### Calculated surface energy and mean nearest-neighbour distance for films with (101) faces that contain cobalt

We used MACE 0.3.16 with MACE-MPA-0 to calculate the surface energy and mean nearest-neighbour distance of 12 films with (101) faces that contain cobalt, and the table summarizes what came out.

```json
[
  {"crystal": "Co2B(101)", "crystal structure": "I4/mcm", "film": "4.8 Å", "surface energy (J/m²)": 2.712, "mean nearest-neighbour distance (Å)": 2.0765},
  {"crystal": "Al5CoRu4(101)", "crystal structure": "P4/mmm", "film": "11.6 Å", "surface energy (J/m²)": 2.632, "mean nearest-neighbour distance (Å)": 2.5090},
  {"crystal": "Ta2Co(101)", "crystal structure": "I4/mcm", "film": "5.7 Å", "surface energy (J/m²)": 2.535, "mean nearest-neighbour distance (Å)": 2.5002},
  {"crystal": "CoPt(101)", "crystal structure": "P4/mmm", "film": "13.1 Å", "surface energy (J/m²)": 1.835, "mean nearest-neighbour distance (Å)": 2.5705},
  {"crystal": "LaCo2Ge2(101)", "crystal structure": "I4/mmm", "film": "3.8 Å", "surface energy (J/m²)": 1.347, "mean nearest-neighbour distance (Å)": 2.2989},
  {"crystal": "CoNiSi4(101)", "crystal structure": "P4/mmm", "film": "9.3 Å", "surface energy (J/m²)": 1.333, "mean nearest-neighbour distance (Å)": 2.3027},
  {"crystal": "LaCo2P2(101)", "crystal structure": "I4/mmm", "film": "7.1 Å", "surface energy (J/m²)": 1.320, "mean nearest-neighbour distance (Å)": 2.3418},
  {"crystal": "CoPtSi4(101)", "crystal structure": "P4/mmm", "film": "9.6 Å", "surface energy (J/m²)": 1.204, "mean nearest-neighbour distance (Å)": 2.3409},
  {"crystal": "Co5Si3Ge2(101)", "crystal structure": "P4/mmm", "film": "10.8 Å", "surface energy (J/m²)": 1.131, "mean nearest-neighbour distance (Å)": 2.3293},
  {"crystal": "CaCo2As2(101)", "crystal structure": "I4/mmm", "film": "3.7 Å", "surface energy (J/m²)": 1.018, "mean nearest-neighbour distance (Å)": 2.4421},
  {"crystal": "SrCo2As2(101)", "crystal structure": "I4/mmm", "film": "3.7 Å", "surface energy (J/m²)": 0.985, "mean nearest-neighbour distance (Å)": 2.4903},
  {"crystal": "CoSn2(101)", "crystal structure": "I4/mcm", "film": "4.2 Å", "surface energy (J/m²)": 0.799, "mean nearest-neighbour distance (Å)": 2.6120}
]
```

At one end of the range sits CoSn2(101), whose mean nearest-neighbour distance is 2.6120 Å, and at the other end sits Co2B(101), with 2.0765 Å. The surface energy does not follow the mean nearest-neighbour distance in any evident way here.